Distance to the site's neighbours, gap between filled and empty levels and change in volume per atom of cobalt-doped crystals

The distance to the site's neighbours, gap between filled and empty levels and change in volume per atom in the following table were computed in the unnamed code with PBEsol, for 8 cobalt-doped crystals.

| crystal | crystal structure | defect | mean distance to neighbours (Å) | gap between filled and empty levels (eV) | change in volume (%) |
|---|---|---|---|---|---|
| Ti2Pt2SiGe | P-4m2 | Co-doped, cell of 24 atoms | 2.4233 | 0.000 | -1.93 |
| Zr3Ni3Sb4 | I-43d | Co-doped, cell of 40 atoms | 2.6124 | 0.000 | 0.03 |
| Si9Ge | Cm | Co-doped, cell of 30 atoms | 2.1984 | 0.000 | -1.60 |
| Si13Sn | R3 | Co-doped, cell of 28 atoms | 2.2582 | 0.000 | -1.71 |
| RuP4 | P-1 | Co-doped, cell of 30 atoms | 2.2973 | 0.042 | -1.13 |
| ZnS | zinc blende | Co-doped, cell of 54 atoms | 2.2529 | 0.845 | -0.41 |
| NbAlO4 | Pnc2 | Co-doped, cell of 24 atoms | 1.9189 | 1.093 | -0.41 |
| Al2O3 | R-3c | Co-doped, cell of 70 atoms | 1.9197 | 1.818 | -0.05 |

The gap between filled and empty levels and the distance to the site's neighbours mostly move in opposite directions here: when the gap between filled and empty levels is larger, the distance to the site's neighbours tends to be smaller. This does not hold for Co-doped RuP4 and Co-doped Si9Ge. Although Co-doped RuP4 has a larger gap between filled and empty levels, 0.042 eV against 0.000 eV, its distance to the site's neighbours of 2.2973 Å is larger than the 2.1984 Å of Co-doped Si9Ge. If you separate the 3 crystals that contain silicon from the others, the mean gap between filled and empty levels comes to 0.000 eV for them and 0.760 eV for the rest.